Density of states near the Fermi level, work function and net spin moment per atom of films that contain cobalt

Below are the density of states near the Fermi level, work function and net spin moment per atom for 14 films that contain cobalt, calculated with r2SCAN as implemented in VASP. These calculations start from structures that had already been relaxed with PBE.

```
crystal        crystal structure    film  DOS within 0.2 eV of the Fermi level (states/eV per atom)  work function (eV)  net moment per atom (μB)
MnFe2Co(110)                P4mm   4.0 Å                                                        0.7                 4.3                      2.92
FeCo(11-20)              WC type   8.7 Å                                                        0.5                 4.1                      2.42
MnCo3(110)                  Pmmm   6.1 Å                                                        0.8                 4.7                      2.27
Co5Ru(001)                  P2/m  12.4 Å                                                        0.8                 5.1                      1.67
FeCoNi2(110)                Pmm2   8.1 Å                                                        0.9                 5.0                      1.54
Co3Ag(100)                I4/mmm   5.5 Å                                                        0.8                 4.4                      1.47
Co2NiIr(110)                Pmmm   6.3 Å                                                        0.9                 5.1                      1.42
Co2Pd(11-20)           CdI2 type   6.6 Å                                                        0.8                 4.5                      1.41
Co3Cu2(001)                 Immm  12.6 Å                                                        0.8                 4.5                      1.08
CoNiPd(11-20)               P3m1   6.6 Å                                                        0.8                 4.4                      1.05
CoNiPt2(110)                Pmmm   8.7 Å                                                        0.9                 5.1                      0.94
CoAg(10-10)                 R-3m   5.5 Å                                                        0.7                 4.3                      0.94
CoNiCu(110)                 I4mm   3.5 Å                                                        0.8                 4.7                      0.91
AlCoAg(11-20)               P3m1   5.6 Å                                                        0.4                 4.2                      0.52
```

Looking at the net spin moment per atom, the extremes are MnFe2Co(110) at 2.92 μB and AlCoAg(11-20) at 0.52 μB. Sorting by density of states near the Fermi level tells little about the net spin moment per atom here, as the two do not appear to be related. The 3 crystals that contain iron have a mean net spin moment per atom of 2.29 μB, against 1.24 μB for the rest.